### Data on crystals of two elements: maximum atomic spin moments

Calculations with AM05 in SIESTA 5.4.2 provided the maximum atomic spin moments for the 18 crystals of two elements in the following table. Geometries come from an earlier relaxation with PBEsol. The mean atomic mass is not a result of the calculations but follows directly from the formula.

| crystal | structure | max. spin moment of an atom (μB) | mean atomic mass (u) |
|---|---|---|---|
| TiAu2 | I4/mmm | 0.04 | 147 |
| HfFe2 | P6_3/mmc | 1.65 | 97 |
| FeAg3 | Cu3Au type | 3.09 | 95 |
| Fe13Pt3 | P4/mmm | 2.71 | 82 |
| FeAg | P4/mmm | 2.85 | 82 |
| NbCo | CsCl type | 1.02 | 76 |
| Fe3Ag | Cu3Au type | 2.56 | 69 |
| Co5Pd | Amm2 | 1.71 | 67 |
| CoNi | R-3m | 1.58 | 59 |
| CoNi7 | Fm-3m | 1.63 | 59 |
| Fe13Co3 | P4/mmm | 2.43 | 56 |
| Fe13Ni3 | P4/mmm | 2.49 | 56 |
| FeSi | zinc blende | 1.07 | 42 |
| VS2 | Pa-3 | 1.52 | 38 |
| VS2 | Imma | 0.98 | 38 |
| Cu3O4 | Fd-3m | 0.00 | 36 |
| Co3O4 | Fd-3m | 2.12 | 34 |
| Fe3O4 | Fd-3m | 3.76 | 33 |

- Among these crystals, the largest maximum atomic spin moment belongs to Fe3O4, at 3.76 μB, and the smallest to Cu3O4, at 0.00 μB.
- Sorting the entries by mean atomic mass gives no recognizable pattern in the maximum atomic spin moment.
- Taking only the 9 crystals that contain iron, the mean maximum atomic spin moment comes to 2.51 μB. The remaining crystals give 1.18 μB.